The table below lists the density of states near the Fermi level and work function of 12 films with (110) faces, as calculated with optB86b-vdW in VASP. Prior to these calculations, each crystal structure was relaxed with PBEsol.

```
crystal,crystal structure,film,DOS within 0.2 eV of the Fermi level (states/eV per atom),work function (eV)
Li2MgTl(110),Heusler,4.7 Å,0.49,3.511
NiGe(110),Pnma,5.8 Å,0.54,4.649
ZnAl2AgPd2(110),–,"8 Å, Ag at the surface",0.42,4.523
ZnAl2GaPd2(110),–,"8 Å, Ga at the surface",0.45,4.592
MnAlCoSn(110),–,"8 Å, Sn at the surface",0.71,4.430
AlNi(110),CsCl type,8.1 Å,0.49,4.906
LiBi(110),P4/mmm,16.5 Å,0.30,3.947
Mn2Fe2Co(110),C2/m,11.1 Å,1.48,4.565
Ti2TaAl3(110),Pmmm,9.2 Å,0.95,4.589
Ta2N(110),I4_1/amd,7.7 Å,0.75,3.921
InN(110),rock salt,8.2 Å,0.24,4.695
MnCoRhSi(110),–,"8 Å, Rh at the surface",0.55,4.907
```

No clear relation between the density of states near the Fermi level and the work function can be seen in this table. For the 3 crystals that contain cobalt, the density of states near the Fermi level averages 0.91 states/eV per atom. The remaining crystals average 0.51 states/eV per atom. The highest density of states near the Fermi level in the table is found for Mn2Fe2Co(110), at 1.48 states/eV per atom, and the lowest density of states near the Fermi level for InN(110), at 0.24 states/eV per atom.